**Calculated effective electron masses of crystals of space group P3m1**

For 6 crystals of space group P3m1 we tabulate the effective electron masses. These are computed results, obtained with PBE+SOC using GPAW. Structural relaxation was carried out earlier with PBEsol and not repeated for these calculations. The mean atomic mass in the table is not a calculated result. It follows directly from the chemical formula.

| crystal | mean atomic mass (u) | electron mass (mₑ) |
|---|---|---|
| LaAlInN3 | 53.79 | 0.5 |
| AlGa2AsP2 | 50.55 | 0.4 |
| AlGaInN3 | 42.26 | 0.3 |
| Cu4BrCl3 | 55.05 | 0.2 |
| Al3SbAs2 | 58.76 | 0.1 |
| Zn3Te2Se | 88.39 | 0.1 |

The effective electron mass and the mean atomic mass tend to move in opposite directions: a larger effective electron mass mostly goes with a lower mean atomic mass. One case running against this is LaAlInN3, whose effective electron mass (0.5 mₑ) exceeds that of AlGaInN3 (0.3 mₑ) while its mean atomic mass (53.79 u) is higher than that of AlGaInN3 (42.26 u).